# Computed band gap, ionisation energy and electron affinity of films with (010) faces

Each row of the table is one of 11 films with (010) faces. The columns hold band gap, ionisation energy and electron affinity, and these were computed in CP2K 2026.2 with PBE. Before these calculations, each structure had been relaxed with PBEsol.

```
crystal,crystal structure,film,band gap (eV),ionisation energy (eV),electron affinity (eV)
AlGa3As2P2(010),Cm,9.8 Å,0.9,5.24,4.384
AlInCu2O4(010),C2/m,4.6 Å,0.4,4.61,4.253
KHS(010),P2_1/m,7.3 Å,3.0,4.75,1.730
HfO2(010),P2_1/c,10.4 Å,1.9,3.59,1.699
AlGaInN3(010),Cm,4.9 Å,0.8,5.18,4.327
Al2GaSb3(010),Cm,19.6 Å,0.6,4.64,4.069
HfSnO4(010),P2_1/m,6.9 Å,2.9,6.96,4.094
CuAgS(010),Cmcm,13.5 Å,0.3,4.83,4.516
BaSrI2F2(010),P2_1/m,6.8 Å,4.1,5.57,1.515
Li2HfO3(010),C2/c,4.5 Å,2.2,4.82,2.626
ZrHfO4(010),P2_1/m,6.9 Å,4.4,7.01,2.617
```

Sorting the rows by electron affinity reveals a pattern. Crystals whose electron affinity is larger tend to have a band gap that is smaller, though not in every case. AlGa3As2P2(010) and AlInCu2O4(010) go against this tendency. AlGa3As2P2(010) has the larger electron affinity of the two (4.384 eV and 4.253 eV), but its band gap of 0.9 eV is larger than that of AlInCu2O4(010), which is 0.4 eV. HfSnO4(010) and HfO2(010) also go against the tendency. With 4.094 eV, the electron affinity of HfSnO4(010) is larger than the 1.699 eV of HfO2(010). Its band gap, however, is larger, at 2.9 eV compared with 1.9 eV.